This table holds calculated values, not measured ones: the minimum direct gaps of 8 crystals of four elements, obtained with LDA in SIESTA. Before these calculations, I relaxed the crystal structures with HSE06. Unlike the other columns, the mean atomic mass follows from the formula alone.

```
crystal,mean atomic mass (u),minimum direct gap (eV)
ZnInAsTe (R3m),95.7,0.1
AlCdAgTe3 (Cm),105.0,0.4
Al4HgAs4Se (R3m),68.7,1.0
CaAl4As4Se (R3m),52.7,1.1
ZnAl4As4Se (R3m),55.2,1.5
MgAl4As4Se (R3m),51.1,1.6
AlCu2BS4 (I-4),36.6,1.9
Sc3In3WO12 (R3),45.0,3.1
```

Of all the crystals here, Sc3In3WO12 has the largest minimum direct gap (3.1 eV), while ZnInAsTe has the smallest (0.1 eV). Crystals with a higher mean atomic mass mostly have a smaller minimum direct gap. Compare AlCdAgTe3 with ZnInAsTe. Although AlCdAgTe3 has the higher mean atomic mass, 105.0 u against 95.7 u, its minimum direct gap of 0.4 eV is larger than that of ZnInAsTe, 0.1 eV.